# Table of band gap and ionisation energy for films that contain selenium

The table covers 9 films that contain selenium. Each row gives the band gap and ionisation energy as calculated with LDA in Quantum ESPRESSO.

| crystal | crystal structure | film | band gap (eV) | ionisation energy (eV) |
|---|---|---|---|---|
| Zn3SeS2(010) | Cc | 5.7 Å | 2.1 | 6.06 |
| GaCuSe2(110) | I-42d | 3.9 Å | 1.8 | 5.75 |
| Zn2CdSe3(11-20) | P3m1 | 6.1 Å | 1.7 | 5.81 |
| Bi2SeO2(101) | I4/mmm | 3.7 Å | 1.7 | 5.31 |
| MgHgSe2(11-20) | P3m1 | 6.4 Å | 1.6 | 5.93 |
| Pb5SeS4(100) | I4/mmm | 4.2 Å | 1.6 | 5.02 |
| SnPb4Se5(100) | I4/mmm | 4.3 Å | 1.3 | 4.88 |
| Hg2TeSe(11-20) | P3m1 | 6.6 Å | 1.0 | 5.47 |
| PbSe(110) | rock salt | 17.4 Å | 0.6 | 4.80 |

PbSe(110) sits at the low end with a band gap of 0.6 eV, and Zn3SeS2(010) at the high end with 2.1 eV. There is a tendency for the ionisation energy to be higher where the band gap is larger. An exception to this is GaCuSe2(110) compared with MgHgSe2(11-20). Its band gap is larger (1.8 eV against 1.6 eV), and still its ionisation energy (5.75 eV) is lower than that of MgHgSe2(11-20) (5.93 eV). The comparison of Pb5SeS4(100) with Hg2TeSe(11-20) likewise goes against the trend. The band gap of Pb5SeS4(100) is larger (1.6 eV vs. 1.0 eV), yet the ionisation energy of Pb5SeS4(100) is lower (5.02 eV vs. 5.47 eV).